We calculated the formation energy, band gap and mean nearest-neighbour distance of 9 crystals of space group C2/c. The method was LDA, and the program was SIESTA. The results are in the table.

| crystal | formation energy (eV/atom) | band gap (eV) | mean nearest-neighbour distance (Å) |
|---|---|---|---|
| LiAgPtH2 | −0.3095 | 0.00 | 1.83 |
| Sn3TeSe2 | −0.4168 | 0.00 | 2.98 |
| Pb3TeSe2 | −0.5108 | 0.33 | 3.05 |
| Pb2SeS | −0.6716 | 0.22 | 2.97 |
| ZrTa2C3 | −0.8497 | 0.00 | 2.22 |
| TiTaNbN3 | −1.9003 | 0.00 | 2.12 |
| Cd2HgF6 | −2.2835 | 2.08 | 2.30 |
| Mg3ZnO4 | −2.8135 | 3.52 | 2.09 |
| YTaO4 | −3.8455 | 3.93 | 1.95 |

The mean band gap was 0.18 eV for the 3 crystals that contain selenium. It was 1.59 eV for all other crystals. Band gap and formation energy tended to move in opposite directions. A larger band gap usually came with a lower formation energy. The tendency failed for Pb3TeSe2 and TiTaNbN3. Pb3TeSe2 had a larger band gap (0.33 eV against 0.00 eV). But its formation energy of −0.5108 eV/atom was higher than the −1.9003 eV/atom of TiTaNbN3.